## Values of outward shift of the neighbours, defect formation energy and maximum shift of a host atom in point defects in crystals that contain cadmium

The 13 point defects in crystals that contain cadmium in the table below were calculated with PET-OMat-S in UPET 0.3.1, and for each we give the outward shift of the neighbours, defect formation energy and maximum shift of a host atom.

```
crystal      crystal structure                                             defect  mean outward shift of neighbours (Å)  defect formation energy (eV)  max. shift of a host atom (Å)
Be3Cd3SeS5                P3m1          S vacancy (site 3 of 5), cell of 35 atoms                                  0.37                          4.09                          1.795
ZnCdCu2F8                 Cccm         Cu vacancy (site 2 of 2), cell of 23 atoms                                  0.27                          3.93                          0.302
Zn4CdSeS4                  R3m          S vacancy (site 1 of 4), cell of 29 atoms                                 -0.21                          3.60                          0.627
Cd8TeSe7                    Cm         Cd vacancy (site 3 of 8), cell of 31 atoms                                 -0.20                          2.77                          0.422
Al4CdP4Se                  R3m   P-on-Al antisite (site 1 of 4), cell of 40 atoms                                  0.00                          2.75                          0.114
MgCdS2                    R-3m                        S vacancy, cell of 27 atoms                                 -0.19                          2.42                          0.674
MgCd3HgTe5                Imm2  Te-on-Cd antisite (site 2 of 3), cell of 30 atoms                                  0.17                          1.99                          0.319
CdTe                  wurtzite                Cd-on-Te antisite, cell of 36 atoms                                  0.12                          1.78                          0.134
MgCdSe2                    R3m                Cd-on-Mg antisite, cell of 28 atoms                                  0.07                          1.25                          0.081
CdPd5Se                 P4/mmm                Se-on-Cd antisite, cell of 28 atoms                                 -0.01                          1.25                          0.064
Cr2CdSe4                spinel                Cd-on-Cr antisite, cell of 28 atoms                                  0.20                          0.92                          0.255
Zn2Cd2Te3Se               Pmm2                Te-on-Se antisite, cell of 32 atoms                                  0.14                          0.36                          0.141
MgCdTe2                    R3m                Mg-on-Cd antisite, cell of 28 atoms                                 -0.04                         -0.84                          0.044
```

The maximum shift of a host atom ranges from 0.044 Å for the Mg-on-Cd antisite in MgCdTe2 to 1.795 Å for the S vacancy in Be3Cd3SeS5. Crystals with a higher defect formation energy mostly show a larger maximum shift of a host atom too, although not every pair need follow this. Compare the Cu vacancy in ZnCdCu2F8 and the S vacancy in MgCdS2. The Cu vacancy in ZnCdCu2F8 has the higher defect formation energy, 3.93 eV against 2.42 eV, yet the maximum shift of a host atom of the Cu vacancy in ZnCdCu2F8, at 0.302 Å, is smaller than the 0.674 Å of the S vacancy in MgCdS2. Splitting the table, we find a mean maximum shift of a host atom of 1.032 Å for the 3 crystals that contain sulfur and of 0.188 Å for all others. Defect energies are for neutral defects, with atoms exchanged with the pure elements.